Crystals that contain nitrogen: mean nearest-neighbour distance and density

Below you find the mean nearest-neighbour distance and density of 17 crystals that contain nitrogen. None of these values were measured. They were calculated with MACE-MPA-0 in MACE. The mean atomic mass was not computed by the program. It is simply worked out from the formula.

| crystal | structure | mean atomic mass (u) | mean nearest-neighbour distance (Å) | density (g/cm³) |
|---|---|---|---|---|
| Mg3N | P6_322 | 22 | 2.175 | 2.31 |
| Al4GaBN6 | Cm | 23 | 1.796 | 3.77 |
| ScAlN2 | I4_1/amd | 25 | 2.044 | 4.13 |
| GaAl3N4 | Pmm2 | 26 | 1.903 | 4.18 |
| Ti3Nb2N5 | R-3m | 40 | 2.129 | 6.60 |
| Si2GePbN4O2 | P1 | 42 | 1.745 | 4.87 |
| Al3In5N8 | P3m1 | 48 | 2.016 | 5.70 |
| TiNbMo2N4 | P3m1 | 49 | 2.154 | 7.95 |
| YAlIn2N4 | I-4 | 50 | 2.035 | 5.52 |
| Ga5In3N8 | Pm | 50 | 1.998 | 6.35 |
| GaInN2 | R-3m | 53 | 2.211 | 7.81 |
| CdGeN2 | I-42d | 53 | 1.987 | 6.55 |
| Ba2VAsN4 | P4mm | 57 | 2.133 | 5.80 |
| La3GeN3O2 | Fmm2 | 63 | 2.155 | 6.98 |
| Ta2Nb3N5 | Cm | 71 | 2.219 | 10.81 |
| ZrHf2NbN4 | Pmm2 | 75 | 2.225 | 10.60 |
| TaW2N3 | P-62c | 98 | 2.183 | 16.11 |

Now compare the mean atomic mass with the density. Crystals with a higher mean atomic mass mostly have a higher density as well. This is a tendency, not a strict rule. Take Ba2VAsN4 and TiNbMo2N4 as a counterexample. Their mean atomic mass values are 57 u and 49 u. Their density values are 5.80 g/cm³ and 7.95 g/cm³. So Ba2VAsN4 has the higher mean atomic mass, but its density is lower.

At first this result may look odd. The atoms of Ba2VAsN4 are heavier, but Ba2VAsN4 is less dense than TiNbMo2N4. The explanation is the volume per atom: 16.34 Å³ for Ba2VAsN4 and 10.14 Å³ for TiNbMo2N4. Density is mean atomic mass over volume per atom. So the extra room in Ba2VAsN4 accounts for its lower density. Likewise, YAlIn2N4 and Ti3Nb2N5 do not fit the tendency. The mean atomic mass of YAlIn2N4, 50 u, is higher than the 40 u of Ti3Nb2N5. Even so, YAlIn2N4 has the lower density. Its value is 5.52 g/cm³, while Ti3Nb2N5 has 6.60 g/cm³. Why is YAlIn2N4 less dense than Ti3Nb2N5? Its atoms are heavier, so that is not the answer. The answer is space. Each atom of YAlIn2N4 has 15.09 Å³, while each atom of Ti3Nb2N5 has 10.06 Å³. Density is mean atomic mass over volume per atom, and here the volume wins. Which crystal has the highest density? The answer is TaW2N3, with 16.11 g/cm³. The lowest density is found for Mg3N, with 2.31 g/cm³.